Transverse speed of sound, Poisson's ratio, density and elastic constant C33 in crystals that contain hafnium, computed values

Below are transverse speed of sound, Poisson's ratio, density and elastic constant C33 for 7 crystals that contain hafnium. All numbers come from PBEsol calculations run in VASP.

```
crystal	transverse speed of sound (km/s)	Poisson's ratio	density (g/cm³)	C33 (GPa)
ZrHfN2O (I4mm)	2.6	0.3840	6.0	278
HfSiC2 (P6_3mc)	2.8	0.3536	7.4	268
BaCaHf2O6 (P4/mmm)	3.5	0.2694	7.5	365
HfSiO4 (I4_1/a)	3.9	0.2992	7.8	369
Hf3GeO8 (R-3)	3.3	0.3250	9.6	459
HfCdN2 (P3m1)	2.5	0.3459	9.9	348
HfTaC2 (R-3m)	4.0	0.2049	13.8	552
```

In general, the Poisson's ratio falls as the elastic constant C33 rises, with a few departures. Hf3GeO8 and BaCaHf2O6 go against this: Hf3GeO8 has the higher elastic constant C33 (459 GPa against 365 GPa), yet its Poisson's ratio is higher, 0.3250 against 0.2694.